None of the values in this table are measured. The formation energies of these 11 crystals that contain yttrium come from PBEsol calculations carried out in ABINIT 10.8.3. One column is not a result of the calculations at all: the mean atomic mass is given by the formula.

| crystal | structure | formation energy (eV/atom) | mean atomic mass (u) |
|---|---|---|---|
| LuYScAlO6 | R3 | -3.40 | 43.2 |
| YN | rock salt | -1.89 | 51.5 |
| Y3AlO | Pm-3m | -1.45 | 61.9 |
| Lu2YB6 | R-3m | -0.71 | 56.0 |
| YNbO4 | P2_1/c | -3.15 | 41.0 |
| YTaO4 | P2_1/c | -3.28 | 55.6 |
| Y2InN3 | Immm | -1.20 | 55.8 |
| LuYO3 | I4/mcm | -3.26 | 62.4 |
| Y3TaO7 | Cmcm | -3.50 | 50.9 |
| Y2VGaO7 | Cm | -2.91 | 37.3 |
| LuYO3 | P-3m1 | -3.58 | 62.4 |

The highest formation energy in the table belongs to Lu2YB6, at -0.71 eV/atom, and the lowest to LuYO3 (P-3m1), at -3.58 eV/atom. In this table there is no clear relation between formation energy and mean atomic mass. The mean formation energy is -3.07 eV/atom for the 8 crystals that contain oxygen and -1.27 eV/atom for all the others.